Crystals of space group R3m that contain nitrogen compared by volume per atom, Fermi velocity and basal-plane product of resistivity and mean free path

For 12 crystals of space group R3m that contain nitrogen, the volume per atom, Fermi velocity and basal-plane product of resistivity and mean free path were calculated with PBEsol, using VASP 6.6.1. The results are collected in the table that follows.

| crystal | volume per atom (Å³) | mean Fermi velocity (×10⁵ m/s) | basal-plane product of resistivity and mean free path (×10⁻¹⁶ Ω m²) |
|---|---|---|---|
| TiMoN2 | 11.77 | 2.4 | 24.88 |
| NbCrCN | 9.72 | 3.4 | 10.88 |
| TiMoN | 11.96 | 3.7 | 11.38 |
| TiNbN2 | 12.44 | 4.1 | 9.19 |
| AlInSbN | 21.36 | 4.6 | 26.87 |
| HfSiCN | 9.92 | 6.6 | 11.20 |
| HfTiCN | 10.74 | 6.7 | 9.81 |
| HfNbCN | 11.25 | 6.8 | 7.77 |
| ZrNbCN | 11.47 | 6.8 | 8.16 |
| HfTaCN | 11.22 | 7.8 | 7.62 |
| TaNbCN | 10.84 | 7.9 | 6.79 |
| ZrHfCN | 12.04 | 8.5 | 10.43 |

Broadly speaking, Fermi velocity and basal-plane product of resistivity and mean free path move in opposite directions in this table. The trend fails for ZrHfCN against HfNbCN: ZrHfCN leads in Fermi velocity (8.5 ×10⁵ m/s against 6.8 ×10⁵ m/s), but its basal-plane product of resistivity and mean free path is larger (10.43 ×10⁻¹⁶ Ω m² against 7.77 ×10⁻¹⁶ Ω m²). The comparison of AlInSbN with NbCrCN yields a further exception. Here AlInSbN shows the higher Fermi velocity, 4.6 ×10⁵ m/s against 3.4 ×10⁵ m/s for NbCrCN, and still its basal-plane product of resistivity and mean free path is larger, namely 26.87 ×10⁻¹⁶ Ω m² rather than 10.88 ×10⁻¹⁶ Ω m². The 8 crystals that contain carbon have a mean basal-plane product of resistivity and mean free path of 9.08 ×10⁻¹⁶ Ω m², the others one of 18.08 ×10⁻¹⁶ Ω m².